# Calculated formation energy and degree of spin polarisation near the Fermi level of crystals of four elements

Calculations with PBEsol in GPAW 26.7.0 were performed for 11 crystals of four elements, and the resulting formation energy and degree of spin polarisation near the Fermi level are collected in the table below.

```
crystal     structure  formation energy (eV/atom)  degree of spin polarisation (%)
MnCo3Sn3Pb         R3                      0.1830                               50
CdFe4P4S       I4/mmm                      0.1318                               16
CoNi2Cu2Rh       Pmm2                      0.0999                               58
Fe5CoCuPt      P4/mmm                      0.0284                               41
MnAlCdCu         P4mm                     −0.0280                                8
MnFeNi3Pd3       P2/m                     −0.0718                               43
MnFe2PtB4          Pm                     −0.2981                               72
MnAlBi2O6          R3                     −1.7433                              100
La2VZnO6       P4/mmm                     −2.7102                               76
CaLa2CrO6         R-3                     −2.9396                              100
Ce2TiAlO6      P4/mmm                     −3.1521                               98
```

The mean degree of spin polarisation near the Fermi level is 94 % among the 4 crystals that contain oxygen and 41 % among those that do not. As a rule, the crystals with the higher degree of spin polarisation near the Fermi level are those with the lower formation energy. This does not hold for MnCo3Sn3Pb and MnAlCdCu. The degree of spin polarisation near the Fermi level of MnCo3Sn3Pb is higher (50 % against 8 %), but its formation energy is higher (0.1830 eV/atom against −0.0280 eV/atom).